Calculated formation energy, mean nearest-neighbour distance and electronic permittivity for crystals of space group Pmc2_1

I ran r2SCAN calculations in the unnamed code for 9 crystals of space group Pmc2_1. The table gives their formation energy, mean nearest-neighbour distance and electronic permittivity. The mean atomic mass was not calculated. It is read off from the formula of each crystal.

| crystal | formation energy (eV/atom) | mean atomic mass (u) | mean nearest-neighbour distance (Å) | electronic relative permittivity |
|---|---|---|---|---|
| MgCdTe2 | -0.81 | 97.98 | 2.808 | 6.0 |
| Cs2Sn2Br5Cl | -1.49 | 93.82 | 3.008 | 3.7 |
| WSnO5 | -1.81 | 54.65 | 1.845 | 3.6 |
| AlCdNO | -1.48 | 42.35 | 1.921 | 4.7 |
| ZnAlNO | -1.69 | 30.59 | 1.863 | 4.2 |
| MgZnO2 | -2.25 | 30.42 | 1.964 | 3.4 |
| CaAlNO | -2.22 | 24.27 | 1.939 | 3.9 |
| ScBN2 | -1.19 | 20.95 | 1.714 | 6.7 |
| AlBN2 | -1.21 | 16.45 | 1.658 | 4.5 |

The formation energy ranges from -2.25 eV/atom for MgZnO2 to -0.81 eV/atom for MgCdTe2. Crystals with a higher electronic permittivity mostly have a higher formation energy as well. It is a tendency, not a strict rule. AlCdNO and AlBN2 go against this. AlCdNO has the higher electronic permittivity, 4.7 against 4.5. Yet its formation energy is lower, -1.48 eV/atom against -1.21 eV/atom. Averaged over the 5 crystals that contain oxygen, the formation energy is -1.89 eV/atom. For the rest it is -1.18 eV/atom. These results do not tell us which of the crystals can be made. Some have never been made and exist only on paper.